# Crystals of space group P3m1 and their calculated densities of states near the Fermi level

For 11 crystals of space group P3m1, the table gives the densities of states near the Fermi level. These are calculated values, obtained with LDA in GPAW. The crystal structures used here had been relaxed beforehand with PBEsol. The mean atomic mass is not a result of the calculations. It follows directly from the formula of each crystal.

```
crystal	mean atomic mass (u)	DOS within 0.2 eV of the Fermi level (states/eV per atom)
In2Ni2Au	109	0.513
NiPtGe3	94	0.482
In2Ni2Ag	91	0.563
In2Ni2Cu	82	0.564
Ga3Sb2N	78	0.245
CdSiSeC	58	0.319
Zr2MoC2N	53	0.371
Ni3Si5Sb	49	0.222
CoNiRuSi6	43	0.371
B3SbN2	30	0.169
TiAlN2	26	0.215
```

The density of states near the Fermi level ranges from 0.169 states/eV per atom for B3SbN2 up to 0.564 states/eV per atom for In2Ni2Cu. Crystals with a higher density of states near the Fermi level mostly have a higher mean atomic mass as well. CoNiRuSi6 and Ga3Sb2N go against the tendency. Although the density of states near the Fermi level of CoNiRuSi6 is higher (0.371 states/eV per atom versus 0.245 states/eV per atom), its mean atomic mass is lower than that of Ga3Sb2N (43 u versus 78 u). In2Ni2Cu and In2Ni2Au also go against the tendency. Although In2Ni2Cu has the higher density of states near the Fermi level (0.564 states/eV per atom compared with 0.513 states/eV per atom), its mean atomic mass (82 u) is lower than that of In2Ni2Au (109 u).